Calculations with PET-OMat-S+D3(BJ) in UPET 0.3.1 provide the minimum optical phonon frequency, maximum zone-centre phonon frequency without LO shift and volume per atom of the 12 crystals that contain calcium gathered in the table below.

| crystal | min. optical phonon at Γ (cm⁻¹) | max. phonon at Γ, no LO shift (cm⁻¹) | volume per atom (Å³) |
|---|---|---|---|
| Na2CaSe2 (Ibam) | -75.9 | 280 | 28.8 |
| Cs2CaZnBr6 (Fm-3m) | 16.0 | 198 | 33.0 |
| CaZn2SeS2 (P3m1) | 18.2 | 352 | 23.8 |
| CaMgAsI (Pmm2) | 23.7 | 341 | 35.5 |
| Ca2BiI (P3m1) | 45.2 | 209 | 39.0 |
| CaCdBr4 (P2/m) | 46.5 | 224 | 30.5 |
| Ca2PI (P3m1) | 58.9 | 261 | 31.7 |
| CaMgBr2Cl2 (Cm) | 70.3 | 286 | 27.1 |
| CaMg2BiP (P3m1) | 102.3 | 308 | 24.8 |
| CaMg2As2 (P-3m1) | 112.8 | 285 | 22.6 |
| Ca6GeO8 (Fm-3m) | 131.9 | 514 | 13.9 |
| CaH2 (fluorite) | 727.9 | 987 | 12.8 |

The volume per atom and the maximum zone-centre phonon frequency without LO shift tend to run in opposite directions: where the volume per atom is larger, the maximum zone-centre phonon frequency without LO shift is mostly lower. Compare CaMgAsI and Na2CaSe2. Although the volume per atom of CaMgAsI is larger (35.5 Å³ against 28.8 Å³), its maximum zone-centre phonon frequency without LO shift (341 cm⁻¹) is higher than the 280 cm⁻¹ of Na2CaSe2. The tendency is broken as well by CaMg2BiP and CaMg2As2. Of the two, CaMg2BiP has the larger volume per atom (24.8 Å³ against 22.6 Å³), whereas its maximum zone-centre phonon frequency without LO shift is higher: 308 cm⁻¹ for CaMg2BiP and 285 cm⁻¹ for CaMg2As2. A mean volume per atom of 35.4 Å³ is found for the 3 crystals that contain iodine, and of 24.1 Å³ for the rest. In the table of phonon frequencies that follows, a negative entry stands for an imaginary frequency, and its presence indicates that the structure is not stable in the form considered here. The calculations leave open whether all of the crystals considered can be made, and a number of them exist only on paper.